Crystals of space group R3 that contain oxygen and their calculated Young's modulus and elastic constant C33

The Young's modulus and elastic constant C33 given below for 12 crystals of space group R3 that contain oxygen come from calculations with MACE-MPA-0 in MACE.

| crystal | Young's modulus (GPa) | C33 (GPa) |
|---|---|---|
| Ti3VO6 | 157.64 | 279 |
| Sc3InO6 | 198.37 | 246 |
| HfZn2GeO6 | 218.85 | 212 |
| ZnSn2PbO6 | 157.04 | 210 |
| AlInO3 | 191.21 | 208 |
| Y2GaInO6 | 146.13 | 201 |
| AlGaBi2O6 | 127.73 | 188 |
| ScInO3 | 166.02 | 176 |
| LaSc2TiO6 | 133.67 | 173 |
| ZnCuPb2O6 | 89.20 | 139 |
| CsNiP3O9 | 74.02 | 101 |
| La5ScO9 | 79.06 | 100 |

On the whole, crystals with a higher Young's modulus also tend to have a higher elastic constant C33, although the trend is not without exceptions. HfZn2GeO6 and Ti3VO6 run against this tendency. Although the Young's modulus of HfZn2GeO6 is higher, 218.85 GPa as against 157.64 GPa, its elastic constant C33 (212 GPa) is lower than that of Ti3VO6 (279 GPa). At one end of the range sits Ti3VO6, whose elastic constant C33 is 279 GPa, and at the other end sits La5ScO9, with 100 GPa.